Computed band gaps for a set of crystals with the zinc-blende structure

The table holds band gaps for 11 crystals with the zinc-blende structure. The values come from HSEsol calculations run in VASP. Relaxation of the structures was done first, with PBE. The mean atomic mass column follows directly from each formula.

| crystal | mean atomic mass (u) | band gap (eV) |
|---|---|---|
| AlP | 29.0 | 2.23 |
| InSb | 118.3 | 0.00 |
| ZnTe | 96.5 | 1.88 |
| ZnSe | 72.2 | 2.14 |
| BN | 12.4 | 5.68 |
| AlSb | 74.4 | 1.80 |
| GaN | 41.9 | 2.75 |
| GaP | 50.3 | 2.26 |
| CdS | 72.2 | 1.91 |
| BSb | 66.3 | 1.25 |
| HgTe | 164.1 | 0.00 |

For the 3 crystals that contain antimony, the mean band gap is 1.02 eV, against 2.36 eV for the others. Band gap and mean atomic mass tend to move in opposite directions in this table. The tendency fails for ZnTe and BSb. Although ZnTe has the larger band gap (1.88 eV against 1.25 eV), its mean atomic mass is higher (96.5 u against 66.3 u).